Crystals of space group Cc, with calculated maximum atomic spin moments

Values of maximum atomic spin moments for 16 crystals of space group Cc. They were calculated in VASP with r2SCAN. The crystal structures come from an earlier relaxation with PBE+U. The mean atomic mass is given for reference. It follows directly from the formula.

| crystal | mean atomic mass (u) | max. spin moment of an atom (μB) |
|---|---|---|
| Li2Co3MoO8 | 30 | 0.8 |
| V2CoO5 | 30 | 2.6 |
| NbCo2OsO7 | 47 | 2.6 |
| CoCu5SbO6 | 46 | 2.7 |
| Rb2CoP2O7 | 34 | 2.7 |
| KCoAs3O9 | 33 | 2.7 |
| Na2Cr2Al2O7 | 24 | 2.9 |
| CoAs3O9 | 33 | 3.1 |
| BaCoAgF6 | 46 | 3.2 |
| Mn3Pb2O9 | 52 | 3.5 |
| Na4FeO3 | 24 | 3.5 |
| LiFeBO3 | 20 | 3.6 |
| Li3Fe3OF7 | 24 | 3.6 |
| Ti2Fe4O9 | 31 | 4.0 |
| CaFe2SiO6 | 28 | 4.1 |
| K2MnCo2O4 | 35 | 4.4 |

For maximum atomic spin moment, the top value is 4.4 μB, for K2MnCo2O4. The bottom value is 0.8 μB, for Li2Co3MoO8. In this table, maximum atomic spin moment and mean atomic mass show no clear relation.